Films with (010) faces that contain nitrogen: surface energy, density of states near the Fermi level and work function

Calculated surface energy, density of states near the Fermi level and work function are given for 10 films with (010) faces that contain nitrogen. The calculations used PBE and were run in VASP.

| crystal | crystal structure | film | surface energy (J/m²) | DOS within 0.2 eV of the Fermi level (states/eV per atom) | work function (eV) |
|---|---|---|---|---|---|
| ScTiN2(010) | Pmmn | 4.4 Å | 1.26 | 0.449 | 2.262 |
| ZrHfNbN3(010) | Imm2 | 6.8 Å | 1.41 | 0.361 | 2.395 |
| Ti2NbN3(010) | Immm | 4.3 Å | 1.24 | 0.593 | 2.807 |
| TaNb2CN2(010) | Imm2 | 6.6 Å | 1.50 | 0.557 | 3.163 |
| ZrHfN2(010) | C2/m | 6.5 Å | 2.69 | 0.469 | 3.269 |
| TaNbCN(010) | Cm | 9.0 Å | 2.70 | 0.571 | 4.163 |
| TaWN2(010) | Pmc2_1 | 5.8 Å | 2.49 | 0.594 | 4.388 |
| VW2N3(010) | Amm2 | 5.7 Å | 2.11 | 0.630 | 4.495 |
| Ta3CN2(010) | Ama2 | 4.5 Å | 3.39 | 0.905 | 4.566 |
| Ta6CN5(010) | Amm2 | 9.1 Å | 3.18 | 0.475 | 4.611 |

At the upper end of the surface energy range is Ta3CN2(010) with 3.39 J/m². At the lower end is Ti2NbN3(010) with 1.24 J/m². Crystals with a larger work function tend to have a higher surface energy as well, though not in every case. A counterexample is VW2N3(010) against ZrHfN2(010): its work function is larger (4.495 eV against 3.269 eV), but its surface energy of 2.11 J/m² is lower than the 2.69 J/m² of ZrHfN2(010).